The table below lists the maximum zone-centre phonon frequency without LO shift and volume per atom of 10 crystals of three elements, calculated with PET-OMat-S in UPET 0.3.1.

| crystal | structure | max. phonon at Γ, no LO shift (cm⁻¹) | volume per atom (Å³) |
|---|---|---|---|
| Ba2SbI | P3m1 | 107.6 | 53.44 |
| Zr2CoAg | Amm2 | 197.0 | 18.59 |
| Sn5Se4S | R-3m | 198.7 | 27.19 |
| Ni3Pd3Sn2 | Pmm2 | 222.3 | 14.84 |
| YVAs4 | Pmn2_1 | 257.1 | 18.93 |
| V2FeRu | P4/mmm | 305.8 | 12.81 |
| CsRbCl8 | Pc | 378.5 | 35.23 |
| ZrCr2N3 | P-3m1 | 565.9 | 9.94 |
| YV3O6 | R3 | 622.3 | 11.54 |
| CaSnO3 | cubic perovskite | 706.5 | 13.46 |

As a rule, though not in every case, the maximum zone-centre phonon frequency without LO shift is lower where the volume per atom is larger. Compare CsRbCl8 with Zr2CoAg: the former has the larger volume per atom, at 35.23 Å³ against 18.59 Å³, but its maximum zone-centre phonon frequency without LO shift of 378.5 cm⁻¹ is higher than the 197.0 cm⁻¹ of Zr2CoAg. In terms of volume per atom, the extremes are Ba2SbI (53.44 Å³) and ZrCr2N3 (9.94 Å³).